Mean nearest-neighbour distance, density, c-axis Drude plasma energy and c-axis product of resistivity and mean free path for a set of elemental crystals

Listed here are 7 elemental crystals together with their mean nearest-neighbour distance, density, c-axis Drude plasma energy and c-axis product of resistivity and mean free path. The calculations used optB88-vdW as implemented in VASP.

\begin{tabular}{lrrrr}
\hline
crystal & mean nearest-neighbour distance (Å) & density (g/cm³) & c-axis Drude plasma energy (eV) & c-axis product of resistivity and mean free path (×10⁻¹⁶ Ω m²) \\
\hline
Os (hcp) & 2.7011 & 21.922 & 9.3 & 4.339 \\
Re (hcp) & 2.7578 & 20.579 & 8.7 & 4.495 \\
Ru (hcp) & 2.6627 & 12.164 & 9.3 & 3.837 \\
Tc (hcp) & 2.7108 & 11.273 & 9.2 & 3.859 \\
Ti (P6/mmm) & 2.6881 & 4.733 & 3.2 & 14.623 \\
Ti (hcp) & 2.8572 & 4.670 & 4.0 & 9.991 \\
Be (hcp) & 2.2132 & 1.885 & 4.7 & 25.739 \\
\hline
\end{tabular}

As a rule, the entries with a larger c-axis product of resistivity and mean free path are those with a lower c-axis Drude plasma energy. The trend does not hold for Os and Tc. Although the c-axis product of resistivity and mean free path of Os is larger (4.339 ×10⁻¹⁶ Ω m² versus 3.859 ×10⁻¹⁶ Ω m²), its c-axis Drude plasma energy is higher (9.3 eV versus 9.2 eV).